Distance to the site's neighbours, maximum gap near the Fermi level and change in volume per atom in point defects in crystals that contain gallium

Below you find the distance to the site's neighbours, maximum gap near the Fermi level and change in volume per atom of 13 point defects in crystals that contain gallium. None of these values were measured. They were calculated with r2SCAN in the unnamed code.

```
crystal,crystal structure,defect,mean distance to neighbours (Å),max. gap near the Fermi level (eV),change in volume (%)
Al4GaInAs2P4,C2,"Ge-doped, cell of 36 atoms",2.481,1.40,0.24
Ga2Te5,I4/m,"Pb-doped, cell of 56 atoms",2.996,0.55,1.15
GaN,zinc blende,"Al-doped, cell of 32 atoms",1.894,2.32,-0.55
Ga3AlN4,Cm,"Zn-doped, cell of 32 atoms",1.999,2.71,0.27
YScGaN3,P3m1,25% Ge,2.161,0.90,0.04
ZnAlGaO4,Imma,"Au-doped, cell of 28 atoms",2.125,1.61,3.16
MgGa2O4,Imma,"In-doped, cell of 56 atoms",2.040,3.30,1.51
GaCuO2,Pna2_1,"S-doped, cell of 32 atoms",2.200,0.29,3.43
MgScGaSnN4,Pm,"S-doped, cell of 32 atoms",2.441,1.64,4.38
Al4Ga3P7,R3m,"Cd-doped, cell of 42 atoms",2.519,1.54,0.98
ScGaO3,R3c,12.5% Sn,2.188,3.59,1.20
GaAs,wurtzite,"Cu-doped, cell of 36 atoms",2.366,0.82,-0.84
Al3GaO6,Cm,"Si-doped, cell of 40 atoms",1.652,4.51,1.37
```

There is a tendency in the table. Crystals with a larger distance to the site's neighbours generally show a smaller maximum gap near the Fermi level. It holds for most crystals, but not necessarily for all. The trend has exceptions, and S-doped MgScGaSnN4 and YScGaN3 with 25% Ge are one example. S-doped MgScGaSnN4 has a larger distance to the site's neighbours than YScGaN3 with 25% Ge (2.441 Å versus 2.161 Å). Still, the maximum gap near the Fermi level of S-doped MgScGaSnN4 is larger (1.64 eV versus 0.90 eV). The distance to the site's neighbours is largest for Pb-doped Ga2Te5. Its value is 2.996 Å. The distance to the site's neighbours is smallest for Si-doped Al3GaO6. Its value is 1.652 Å. Compare YScGaN3 with 25% Ge and ScGaO3 with 12.5% Sn. Their distance to the site's neighbours is almost the same, 2.161 Å and 2.188 Å. Their maximum gap near the Fermi level is clearly different, 0.90 eV and 3.59 eV. Take the 5 crystals that contain oxygen. Their distance to the site's neighbours averages 2.041 Å. The other crystals average 2.357 Å.